Crystals of space group C2 with their computed densities of states near the Fermi level

Listed are 13 crystals of space group C2 together with their densities of states near the Fermi level. The numbers come from calculations with PBE, run in VASP 6.6.1. Structures were relaxed with PBEsol first, and the properties were then calculated on those fixed structures with a different method. No calculation is behind the mean atomic mass. It is fixed by the composition given in the formula.

```
crystal	DOS within 0.2 eV of the Fermi level (states/eV per atom)	mean atomic mass (u)
VCrP8	0.307	35
NbCrP8	0.276	39
Ti2Si3Ge	0.368	42
Fe3Ni3C2	0.779	46
TaCrP8	0.257	48
ZrTiSi2Ge2	0.349	57
TiNbSi2Ge2	0.282	57
HfTiSi2Ge2	0.339	71
NbW2CN2	0.301	83
Hf2Si3Ge	0.305	86
TaSiGe	0.389	94
TaInAs	0.464	124
InAu4Sn	0.310	170
```

At 0.779 states/eV per atom, Fe3Ni3C2 tops the table in density of states near the Fermi level, while TaCrP8 sits at the bottom with 0.257 states/eV per atom. Within this table, the mean atomic mass and the density of states near the Fermi level look unrelated.